Computed Poisson's ratio and Debye temperature for crystals of four elements

All Poisson's ratio and Debye temperature values for the 6 crystals of four elements below were calculated in VASP at the PBEsol+D3(BJ) level.

\begin{tabular}{lrr}
\hline
crystal & Poisson's ratio & elastic Debye temperature (K) \\
\hline
LaAl2SbO6 (P4/mmm) & 0.2387 & 690 \\
MgGeAsP (I2\_12\_12\_1) & 0.3243 & 315 \\
InCuSeS (Pmm2) & 0.3610 & 246 \\
Cd4TeSe2S (P-42m) & 0.3816 & 176 \\
MgCdHgSe3 (P3m1) & 0.3835 & 171 \\
MgCdHgTe3 (P3m1) & 0.3699 & 151 \\
\hline
\end{tabular}

Of all the crystals in the table, MgCdHgSe3 shows the highest Poisson's ratio (0.3835) and LaAl2SbO6 the lowest (0.2387). In general, a higher Debye temperature goes along with a lower Poisson's ratio in this set. The tendency does not hold for every pair. Cd4TeSe2S has the higher Debye temperature (176 K against 151 K for MgCdHgTe3), yet its Poisson's ratio of 0.3816 is higher than that of MgCdHgTe3, at 0.3699.